Computed minimum optical phonon frequency and bulk modulus of crystals that contain osmium

The table lists minimum optical phonon frequency and bulk modulus for 9 crystals that contain osmium. All values were calculated with MACE-MPA-0 in MACE.

\begin{tabular}{lrr}
\hline
crystal & min. optical phonon at Γ (cm⁻¹) & bulk modulus (GPa) \\
\hline
NbOsO4 (Cmmm) & 63.4 & 214.9 \\
Ca2LiOsO6 (Fm-3m) & -199.5 & 97.1 \\
Zr2Co3Os (R-3m) & 80.4 & 189.1 \\
YOs4P12 (Im-3) & 32.2 & 196.5 \\
TiOsSb (P31m) & 66.8 & 141.9 \\
ZnOsO4 (P2/c) & 94.6 & 117.2 \\
CaCu3Os4O12 (Im-3) & 93.2 & 218.3 \\
OsTeSe (Pmn2\_1) & 87.2 & 150.4 \\
Zr2CuOs (P4/mmm) & 92.0 & 155.1 \\
\hline
\end{tabular}

The bulk modulus is highest for CaCu3Os4O12 (218.3 GPa). It is lowest for Ca2LiOsO6 (97.1 GPa). Across this table, knowing the minimum optical phonon frequency of a crystal says little about its bulk modulus. Compare ZnOsO4 and CaCu3Os4O12. Their minimum optical phonon frequency is almost equal: 94.6 cm⁻¹ and 93.2 cm⁻¹. Their bulk modulus is not: 117.2 GPa and 218.3 GPa. In this table, a phonon frequency below zero is an imaginary frequency. The structure in this form is then not stable.